### The lattice parameter a, formation energy and density of crystals with the cubic Laves structure that contain aluminium

Below, the lattice parameter a, formation energy and density of 7 crystals with the cubic Laves structure that contain aluminium are shown. These values were obtained from r2SCAN calculations in GPAW. Unlike the other columns, the mean atomic mass is taken from the formula. No calculation is needed for it.

| crystal | a (Å) | formation energy (eV/atom) | mean atomic mass (u) | density (g/cm³) |
|---|---|---|---|---|
| CaAl2 | 7.99 | -0.362 | 31.35 | 2.45 |
| ScAl2 | 7.56 | -0.549 | 32.97 | 3.04 |
| SrAl2 | 8.27 | -0.286 | 47.19 | 3.32 |
| YAl2 | 7.85 | -0.600 | 47.62 | 3.92 |
| ZrAl2 | 7.50 | -0.614 | 48.40 | 4.57 |
| LaAl2 | 8.13 | -0.548 | 64.29 | 4.77 |
| LuAl2 | 7.70 | -0.554 | 76.31 | 6.66 |

At the top of the range in formation energy stands SrAl2, with -0.286 eV/atom. At the bottom stands ZrAl2, with -0.614 eV/atom. When the crystals are compared, a higher formation energy is usually matched by a larger lattice parameter a. One exception is ScAl2 compared with YAl2: ScAl2 has the higher formation energy of the two (-0.549 eV/atom against -0.600 eV/atom), yet its lattice parameter a is smaller (7.56 Å against 7.85 Å). For ScAl2 -0.549 eV/atom, YAl2 -0.600 eV/atom, LaAl2 -0.548 eV/atom, a single element moves down its group. The formation energy does not follow a single direction.